For 6 films that contain iron I computed the net spin moment per atom and density of states near the Fermi level with RPBE in VASP 6.6.1. The table gives the results. The calculations start from structures previously relaxed with PBE.

```
crystal         crystal structure                     film  net moment per atom (μB)  DOS within 0.2 eV of the Fermi level (states/eV per atom)
GaFe3(111)                      –   8 Å, Fe at the surface                     1.808                                                        0.9
Ga2Fe3Pt3(111)                  –   8 Å, Pt at the surface                     1.041                                                        0.7
FeSi2(111)               fluorite                   15.6 Å                     0.001                                                        0.9
Fe2Au3(001)                     –  10 Å, Fe at the surface                     1.252                                                        1.1
MnFeTe2(11-20)              P-3m1                    8.3 Å                     1.709                                                        1.0
Nb5Mn3Fe2(010)                  –  11 Å, Fe at the surface                     0.431                                                        1.0
```

Across these crystals, the net spin moment per atom shows no clear dependence on the density of states near the Fermi level. At the top of the range in density of states near the Fermi level is Fe2Au3(001) with 1.1 states/eV per atom, at the bottom Ga2Fe3Pt3(111) with 0.7 states/eV per atom.